How crystals of space group Pm compare: volume per atom, longitudinal speed of sound, bulk modulus and shear modulus

We calculated the volume per atom, longitudinal speed of sound, bulk modulus and shear modulus of 13 crystals of space group Pm. The method was SevenNet-0, and the program was SevenNet 0.13.0. The results fill the table below.

<table>
<tr><th>crystal</th><th>volume per atom (Å³)</th><th>longitudinal speed of sound (km/s)</th><th>bulk modulus (GPa)</th><th>shear modulus (GPa)</th></tr>
<tr><td>ZrSiGeSnO8</td><td>10.85</td><td>7.842</td><td>212</td><td>99.08</td></tr>
<tr><td>Mn3CoB4</td><td>8.12</td><td>6.714</td><td>208</td><td>74.34</td></tr>
<tr><td>ZrTiTaNiSi4</td><td>15.74</td><td>5.439</td><td>133</td><td>43.85</td></tr>
<tr><td>CoNi7Si4Ge4</td><td>12.83</td><td>5.322</td><td>152</td><td>35.78</td></tr>
<tr><td>CoPt3Si3Ge</td><td>14.80</td><td>4.293</td><td>164</td><td>32.54</td></tr>
<tr><td>PtIrSiGe</td><td>15.82</td><td>3.720</td><td>140</td><td>27.68</td></tr>
<tr><td>Ni2PdPtGe4</td><td>15.11</td><td>4.185</td><td>135</td><td>27.02</td></tr>
<tr><td>Ga6Sb2AsP3</td><td>23.78</td><td>4.223</td><td>56</td><td>22.34</td></tr>
<tr><td>Si5Ge8Sn6C</td><td>24.60</td><td>4.044</td><td>56</td><td>18.03</td></tr>
<tr><td>Mg3Cu5O8</td><td>11.88</td><td>5.492</td><td>113</td><td>17.80</td></tr>
<tr><td>In4Sb2AsP</td><td>32.19</td><td>3.213</td><td>38</td><td>11.83</td></tr>
<tr><td>Zn3AlAg3Sn</td><td>18.25</td><td>3.260</td><td>66</td><td>10.96</td></tr>
<tr><td>ScBiSb2Te3Se3</td><td>31.98</td><td>1.813</td><td>12</td><td>5.48</td></tr>
</table>

At the top for volume per atom stands In4Sb2AsP, with 32.19 Å³. At the bottom stands Mn3CoB4, with 8.12 Å³. There is a clear trend. A higher longitudinal speed of sound tends to come with a smaller volume per atom. A few crystals may break it. Not every crystal fits. ZrTiTaNiSi4 has a higher longitudinal speed of sound than CoPt3Si3Ge, 5.439 km/s against 4.293 km/s. Yet its volume per atom is larger, 15.74 Å³ against 14.80 Å³. By longitudinal speed of sound, In4Sb2AsP and Zn3AlAg3Sn are almost twins, at 3.213 km/s and 3.260 km/s. By volume per atom they are not. It is 32.19 Å³ for In4Sb2AsP and 18.25 Å³ for Zn3AlAg3Sn. On average, the volume per atom is 29.32 Å³ for the 3 crystals that contain antimony, and 14.80 Å³ for the others.